Table of isotopically pure lattice thermal conductivity at 300 K, volume per atom and effective hole mass for crystals of two elements

For 15 crystals of two elements, this entry gives isotopically pure lattice thermal conductivity at 300 K, volume per atom and effective hole mass as obtained from PBEsol calculations in the unnamed plane-wave code.

\begin{tabular}{lrrr}
\hline
crystal & lattice thermal conductivity at 300 K, single isotopes (W/(m K)) & volume per atom (Å³) & hole mass (mₑ) \\
\hline
MgO (rock salt) & 62.2 & 9.4 & 0.84 \\
TiO2 (Pbcn) & 7.2 & 10.1 & 1.51 \\
SiC (zinc blende) & 528.5 & 10.3 & 0.49 \\
Si3N4 (P6\_3/m) & 162.7 & 10.5 & 1.00 \\
ZrO2 (Pca2\_1) & 9.2 & 11.2 & 1.92 \\
GaN (zinc blende) & 293.9 & 11.4 & 0.35 \\
CaF2 (fluorite) & 8.8 & 13.3 & 1.99 \\
Nb2O5 (Pmmn) & 9.0 & 13.9 & 2.15 \\
ZnS (zinc blende) & 48.0 & 19.2 & 0.35 \\
Si11Ge (P3m1) & 60.7 & 20.2 & 0.21 \\
Si7Ge5 (P3m1) & 51.6 & 21.1 & 0.15 \\
Si3Ge11 (R3m) & 38.1 & 22.1 & 0.07 \\
AlAs (zinc blende) & 73.4 & 22.8 & 0.23 \\
CdS (zinc blende) & 16.4 & 24.7 & 0.27 \\
InP (zinc blende) & 67.2 & 25.4 & 0.11 \\
\hline
\end{tabular}

Nb2O5 shows the largest effective hole mass in the table (2.15 mₑ), while Si3Ge11 shows the smallest (0.07 mₑ). Crystals with a larger volume per atom tend to have a smaller effective hole mass.

Nb2O5 runs against this tendency: its volume per atom of 13.9 Å³ is larger than that of MgO (9.4 Å³), yet its effective hole mass, 2.15 mₑ, is larger than the 0.84 mₑ of MgO. In the comparison of CaF2 with SiC, too, the tendency does not hold. With 13.3 Å³, CaF2 has the larger volume per atom of the two (SiC: 10.3 Å³), yet its effective hole mass of 1.99 mₑ is larger than the 0.49 mₑ found for SiC. Close in volume per atom at 11.2 Å³ and 11.4 Å³, ZrO2 and GaN stand well apart in effective hole mass, at 1.92 mₑ and 0.35 mₑ.